# Single layers compared by band gap and mean nearest-neighbour distance

The band gap and mean nearest-neighbour distance of 11 single layers were calculated with revPBE+D3(BJ), using GPAW, and are collected in the table.

| crystal | band gap (eV) | mean nearest-neighbour distance (Å) |
|---|---|---|
| BP | 0.92 | 1.854 |
| AlBP2 | 1.71 | 1.970 |
| CuSnO2 | 0.00 | 2.032 |
| MgSnO2 | 2.46 | 2.065 |
| CdSnO2 | 1.60 | 2.222 |
| AlP | 2.40 | 2.271 |
| Ga2TeSe | 1.34 | 2.515 |
| GaInSe2 | 1.76 | 2.571 |
| SnTeSe | 0.00 | 2.811 |
| Sb4Te3Se2S | 0.72 | 2.877 |
| Bi4Te3Se2S | 0.99 | 2.960 |

Averaged over the 4 crystals that contain tellurium, the band gap is 0.76 eV, against 1.55 eV for the rest. No consistent trend connects the band gap with the mean nearest-neighbour distance in the table.